### Computed values for crystals of space group P4/mcc: density and mean nearest-neighbour distance

The table below lists the calculated density and mean nearest-neighbour distance of 9 crystals of space group P4/mcc, obtained with PET-OMAD-S in UPET. The mean atomic mass in the table requires no calculation, since it follows from the formula.

```
crystal    mean atomic mass (u)  density (g/cm³)  mean nearest-neighbour distance (Å)
TaTe4                       138             7.96                                 2.87
SbTe4                       126             6.79                                 2.93
Ta4BC                       124            15.86                                 2.40
NbTe4                       121             6.98                                 2.87
TaSe4                        99             7.49                                 2.56
Zr4AuP                       99             8.50                                 2.73
Nb4CoSi                      76             8.13                                 2.54
TaS4                         62             5.67                                 2.25
Sr2ZrTiO6                    41             5.35                                 2.10
```

Broadly, crystals with a higher mean atomic mass also tend to have a larger mean nearest-neighbour distance. Not every crystal follows this pattern. Compare Ta4BC and Zr4AuP, whose mean atomic mass values are 124 u and 99 u, respectively. Although the mean atomic mass of Ta4BC is higher, its mean nearest-neighbour distance (2.40 Å) is smaller than that of Zr4AuP (2.73 Å). Of all entries, SbTe4 shows the largest mean nearest-neighbour distance, 2.93 Å, and Sr2ZrTiO6 the smallest, 2.10 Å.